The band gaps of crystals of space group I-4

Calculations with PW91 in Quantum ESPRESSO 7.5 provided the band gaps of 7 crystals of space group I-4, which are listed in the table below. Structural relaxation preceded these calculations and was performed with PBEsol. The mean atomic mass requires no calculation, since it is determined by the formula alone. The band gaps from PW91 usually underestimate the measured ones.

| crystal | mean atomic mass (u) | band gap (eV) |
|---|---|---|
| HfSi5N8 | 30.78 | 3.5 |
| MgZnCd2Te4 | 103.11 | 1.3 |
| BPO4 | 17.63 | 7.5 |
| AlGaIn2N4 | 47.80 | 1.0 |
| YGaIn2N4 | 55.54 | 1.1 |
| MgZnCd2S4 | 55.34 | 1.8 |
| HfSi4GeN8 | 33.97 | 2.5 |

The band gap ranges from 1.0 eV for AlGaIn2N4 to 7.5 eV for BPO4. In general, a higher mean atomic mass goes with a smaller band gap, although the trend is not strict. One counterexample is MgZnCd2Te4, whose mean atomic mass of 103.11 u is higher than that of AlGaIn2N4 (47.80 u). Its band gap of 1.3 eV is nevertheless larger than the 1.0 eV found for AlGaIn2N4.